### Table of birefringence and band gap for crystals that contain sodium

The values of birefringence and band gap in this table are calculated, not measured. They come from PBE+D3(BJ) runs in VASP for 7 crystals that contain sodium. The mean atomic mass needs no calculation. The formula fixes it.

```
crystal              birefringence, extraordinary less ordinary index  band gap (eV)  mean atomic mass (u)
NaI (rock salt)                                                  0.00           3.80                  74.9
NaI (P6_3/mmc)                                                   0.07           3.61                  74.9
CsNaS (P4/nmm)                                                   0.00           2.65                  62.7
NaI (I4_1/amd)                                                   0.00           2.64                  74.9
Na2CaH2Cl2 (P4/mmm)                                             -0.06           2.62                  22.7
NaH2N (P4_2/ncm)                                                -0.11           2.58                   9.8
NaAsNF (R3m)                                                    -0.69           1.53                  32.7
```

Of all entries, NaI (rock salt) shows the largest band gap (3.80 eV). The smallest band gap belongs to NaAsNF (1.53 eV). In this table, the band gap tends to be larger where the birefringence is higher. NaI (P6_3/mmc) has a higher birefringence than NaI (rock salt), at 0.07 against 0.00. Yet its band gap is smaller, at 3.61 eV against 3.80 eV. Averaged over the 3 crystals that contain iodine, the band gap is 3.35 eV. Averaged over all others, it is 2.35 eV.